The formation energy and minimum direct gap given here for 9 crystals of space group P2_1 are computed values. They come from PBE calculations carried out with Quantum ESPRESSO.

| crystal | formation energy (eV/atom) | minimum direct gap (eV) |
|---|---|---|
| Al2GaSbN2 | -0.455 | 1.12 |
| YAlBN3 | -1.185 | 1.73 |
| YAlInN3 | -0.917 | 2.14 |
| YScAlN3 | -1.514 | 2.31 |
| YAlGaN3 | -1.094 | 2.59 |
| HfTiO4 | -3.242 | 2.60 |
| ZrTiO4 | -3.158 | 2.71 |
| ScNbO4 | -3.032 | 2.78 |
| ScTaO4 | -3.148 | 3.25 |

- Of all crystals listed, ScTaO4 has the largest minimum direct gap (3.25 eV). Al2GaSbN2 has the smallest minimum direct gap (1.12 eV).
- Minimum direct gap and formation energy tend to move in opposite directions. Where the minimum direct gap is larger, the formation energy is usually lower.
- ScNbO4 and HfTiO4 run against this trend. ScNbO4 has the larger minimum direct gap (2.78 eV against 2.60 eV). Yet its formation energy is higher, at -3.032 eV/atom against -3.242 eV/atom.
- Compare YAlGaN3 and HfTiO4. Their minimum direct gaps are 2.59 eV and 2.60 eV, nearly equal. Their formation energies are -1.094 eV/atom and -3.242 eV/atom, clearly different.
- The mean minimum direct gap is 2.83 eV for the 4 crystals that contain oxygen. It is 1.98 eV for all other crystals listed.